# Electron affinity and ionisation energy across films with (010) faces

The following table gives electron affinity and ionisation energy for 12 films with (010) faces. The values were obtained from HSE06@PBE calculations performed with GPAW 26.7.0. The structures used here are those obtained from an earlier relaxation with PBEsol.

\begin{tabular}{lrrrr}
\hline
crystal & crystal structure & film & electron affinity (eV) & ionisation energy (eV) \\
\hline
Ge2SiN4(010) & P2\_1/m & 4.5 Å & 5.180 & 6.8 \\
AlGaInP3(010) & Imm2 & 5.9 Å & 4.729 & 5.8 \\
AlGaSe3(010) & Cm & 5.7 Å & 4.132 & 6.0 \\
MgZn2CdO4(010) & Cm & 6.7 Å & 4.115 & 7.1 \\
ZnCd2SeS2(010) & Imm2 & 18.2 Å & 4.107 & 6.4 \\
Al2GaP3(010) & Imm2 & 11.6 Å & 4.059 & 6.0 \\
Al5As4P(010) & Cm & 8.0 Å & 4.004 & 5.8 \\
Ga3SbAs2(010) & Imm2 & 18.5 Å & 3.736 & 4.8 \\
SnS(010) & Pnma & 4.0 Å & 3.734 & 5.6 \\
Al2AsP(010) & Pmc2\_1 & 13.6 Å & 3.721 & 5.8 \\
Ga5SbAs4(010) & Cm & 8.2 Å & 3.711 & 5.2 \\
Sn2PbO3(010) & P2\_1/m & 5.9 Å & 3.381 & 5.0 \\
\hline
\end{tabular}

As a rule, though not without exception, the crystals with a higher ionisation energy also show a larger electron affinity. The tendency does not hold for ZnCd2SeS2(010) and AlGaInP3(010). Although ZnCd2SeS2(010) has a higher ionisation energy (6.4 eV, against 5.8 eV for AlGaInP3(010)), its electron affinity of 4.107 eV is smaller than the 4.729 eV of AlGaInP3(010). Separating the table into the 4 crystals that contain arsenic and the rest gives mean values of ionisation energy of 5.4 eV and 6.1 eV, respectively.